# Density of states near the Fermi level and maximum atomic spin moment for a set of crystals of two elements

Each row gives the calculated density of states near the Fermi level and maximum atomic spin moment of one of 15 crystals of two elements (vdW-DF2, SIESTA). All structures had been relaxed with PBE first.

```
crystal           DOS within 0.2 eV of the Fermi level (states/eV per atom)  max. spin moment of an atom (μB)
FeMo2 (Fmmm)                                                          0.709                              2.23
CoRh (R-3m)                                                           1.482                              1.81
CoAg (R-3m)                                                           0.962                              1.73
FeRu (CsCl type)                                                      1.511                              2.64
LaCo5 (P6/mmm)                                                        1.637                              1.44
CoRu (R-3m)                                                           1.385                              1.11
VO2 (P4_2/mnm)                                                        0.505                              1.04
Ni4Pd (Immm)                                                          1.657                              0.67
FeRu (R-3m)                                                           1.161                              2.24
FeGe (P2_13)                                                          0.908                              1.26
NiPd (P-3m1)                                                          1.928                              0.78
CoIr (R-3m)                                                           1.399                              1.50
TiCo (CsCl type)                                                      0.927                              0.92
FePb (P2_13)                                                          1.018                              2.60
CoPd (R-3m)                                                           1.132                              1.87
```

Sorting by density of states near the Fermi level gives no clear order in maximum atomic spin moment. At the extremes of maximum atomic spin moment stand FeRu (CsCl type) with 2.64 μB and Ni4Pd with 0.67 μB.